## Calculated Fermi velocity and density of states near the Fermi level for crystals that contain gallium

The table lists Fermi velocity and density of states near the Fermi level for 10 crystals that contain gallium, calculated with LDA in GPAW. Geometries come from an earlier relaxation with PBE. The mean atomic mass is not a calculated result. It follows from the formula.

| crystal | mean Fermi velocity (×10⁵ m/s) | DOS within 0.2 eV of the Fermi level (states/eV per atom) | mean atomic mass (u) |
|---|---|---|---|
| AlGaCo2 (P4/mmm) | 2.53 | 0.6 | 53.6 |
| LiGaTeS (P3m1) | 4.92 | 0.3 | 59.1 |
| GaCuSe2 (P3m1) | 2.48 | 0.2 | 72.8 |
| GaNiCuPd (F-43m) | 5.54 | 0.5 | 74.6 |
| Ga2CoAg (Amm2) | 5.21 | 0.5 | 76.6 |
| GaInSbN (Pmm2) | 6.98 | 0.3 | 80.1 |
| GaAlSb2 (Cm) | 8.86 | 0.4 | 85.1 |
| CsGaTeSe (Pmm2) | 3.18 | 0.2 | 102.3 |
| GaAgAu2 (P-6m2) | 10.63 | 0.2 | 142.9 |
| GaTlBi2 (P4/mmm) | 6.94 | 0.5 | 173.0 |

GaAgAu2 has the highest Fermi velocity (10.63 ×10⁵ m/s), GaCuSe2 the lowest (2.48 ×10⁵ m/s). The mean atomic mass and the Fermi velocity tend to rise together, with some exceptions. Not every pair follows this. For CsGaTeSe the mean atomic mass is 102.3 u, for GaNiCuPd it is 74.6 u, yet the Fermi velocity of CsGaTeSe, at 3.18 ×10⁵ m/s, is lower than the 5.54 ×10⁵ m/s of GaNiCuPd.